The table lists the c-axis Drude plasma energy and density of states near the Fermi level of 16 crystals that contain copper, which we calculate with PBEsol in GPAW 26.7.0.

| crystal | structure | c-axis Drude plasma energy (eV) | DOS within 0.2 eV of the Fermi level (states/eV per atom) |
|---|---|---|---|
| TiCu | P4/mmm | 5.644 | 1.16 |
| CuRh | P-3m1 | 5.608 | 1.11 |
| CuRuW2 | I4/mmm | 3.785 | 0.82 |
| Cu2RuMo | P4/mmm | 2.579 | 0.73 |
| TiAlCuAg | P4mm | 4.331 | 0.72 |
| NiCu2 | I4/mmm | 5.978 | 0.68 |
| CuAgPt | P3m1 | 6.051 | 0.36 |
| Al3Cu | I4/mmm | 10.130 | 0.34 |
| SrCu2Ge2 | I4/mmm | 6.804 | 0.31 |
| ZnCu2P2 | I4/mmm | 4.747 | 0.31 |
| Al3CuAg | P3m1 | 5.679 | 0.29 |
| AlCu2Ag | P-3m1 | 7.029 | 0.28 |
| Al3CoCu | P3m1 | 3.781 | 0.28 |
| Al2CuAg | P3m1 | 6.589 | 0.27 |
| TaAl2Cu | P4/mmm | 5.299 | 0.26 |
| Al3CuPt | P3m1 | 4.849 | 0.20 |

In this table, the c-axis Drude plasma energy and the density of states near the Fermi level show no clear relation. CuRuW2 and Al3CoCu have nearly the same c-axis Drude plasma energy (3.785 eV and 3.781 eV) but clearly different values of the density of states near the Fermi level (0.82 states/eV per atom and 0.28 states/eV per atom). At 10.130 eV, the c-axis Drude plasma energy of Al3Cu exceeds that of every other crystal here, and at 2.579 eV, the c-axis Drude plasma energy of Cu2RuMo falls below all the rest.